Point defects in crystals that contain oxygen: maximum atomic spin moment, change in volume per atom and distance to the site's neighbours

The following maximum atomic spin moment, change in volume per atom and distance to the site's neighbours values were obtained from VASP 6.6.1 calculations with PBEsol. The set comprised 12 point defects in crystals that contain oxygen.

| crystal | crystal structure | defect | max. spin moment of an atom (μB) | change in volume (%) | mean distance to neighbours (Å) |
|---|---|---|---|---|---|
| TaNbO5 | Pmc2_1 | N-doped, cell of 28 atoms | 0.45 | −0.219 | 2.0710 |
| ZnO | zinc blende | Pd-doped, cell of 32 atoms | 1.15 | 1.325 | 2.1374 |
| CsSbP2O8 | P-3 | 12.5% N | 0.56 | 2.459 | 1.5921 |
| Al2O3 | R-3c | Si-doped, cell of 40 atoms | 0.35 | 1.310 | 2.0233 |
| MgZnO2 | P4/mmm | Cu-doped, cell of 32 atoms | 0.60 | 0.156 | 2.1387 |
| SiGeO4 | C222_1 | Sb-doped, cell of 24 atoms | 0.21 | 5.390 | 1.9831 |
| Si3SnO8 | C2 | Al-doped, cell of 24 atoms | 0.13 | 11.315 | 1.7321 |
| Ba2ZrHfO6 | P4/mmm | 8.33% N | 0.49 | 0.996 | 2.1494 |
| SrTiO3 | I4/mcm | 16.7% N | 0.48 | 1.903 | 1.9913 |
| BaO2 | I4/mmm | Y-doped, cell of 24 atoms | 0.43 | −1.077 | 2.5476 |
| MnO2 | P4_2/mnm | Ga-doped, cell of 24 atoms | 2.43 | 1.241 | 1.9405 |
| ZrHfSi2O8 | P-4m2 | 6.25% N | 0.54 | 0.212 | 1.9059 |

The change in volume per atom was largest for Al-doped Si3SnO8 (11.315 %) and smallest for Y-doped BaO2 (−1.077 %). Crystals with a larger change in volume per atom generally had a smaller distance to the site's neighbours.

The trend did not hold for Pd-doped ZnO compared with ZrHfSi2O8 with 6.25% N. Although Pd-doped ZnO had the larger change in volume per atom (1.325 % versus 0.212 %), its distance to the site's neighbours (2.1374 Å) was larger than that of ZrHfSi2O8 with 6.25% N (1.9059 Å). A mean change in volume per atom of 5.639 % was found for the 3 crystals that contain silicon, compared with 0.899 % for the remainder.